For 14 crystals that contain oxygen, the table gives the volume per atom and band gap. These values come from calculations with r2SCAN, carried out in the unnamed plane-wave code. The column for mean atomic mass is determined by the formula alone, not by the calculations.

```
crystal	mean atomic mass (u)	volume per atom (Å³)	band gap (eV)
SiO2 (P3_221)	20.0	12.6	6.60
SiO2 (Pmma)	20.0	17.6	6.18
LiTaO3 (R3c)	47.2	10.5	4.36
CaO (P6_3/mmc)	28.0	16.4	3.63
RbMgSbO3 (R3m)	46.6	22.2	3.59
CdO2 (Pa-3)	48.1	12.5	1.91
In2O3 (R-3c)	55.5	12.8	1.80
Cu2O (Pn-3m)	47.7	12.8	0.79
FeO (rock salt)	35.9	9.7	0.00
SnO (P-62m)	67.4	16.7	0.00
Sn2O (rutile)	84.5	21.6	0.00
Zr3O (Cu3Au type)	72.4	18.2	0.00
Ag2O3 (Pn-3m)	52.7	12.7	0.00
RuO2 (rutile)	44.4	10.4	0.00
```

The band gap and the mean atomic mass tend to run against each other. Where the band gap is larger, the mean atomic mass is mostly lower. One exception is CdO2 compared with FeO. Although the band gap of CdO2 is larger, at 1.91 eV against 0.00 eV, its mean atomic mass of 48.1 u is higher than the 35.9 u of FeO.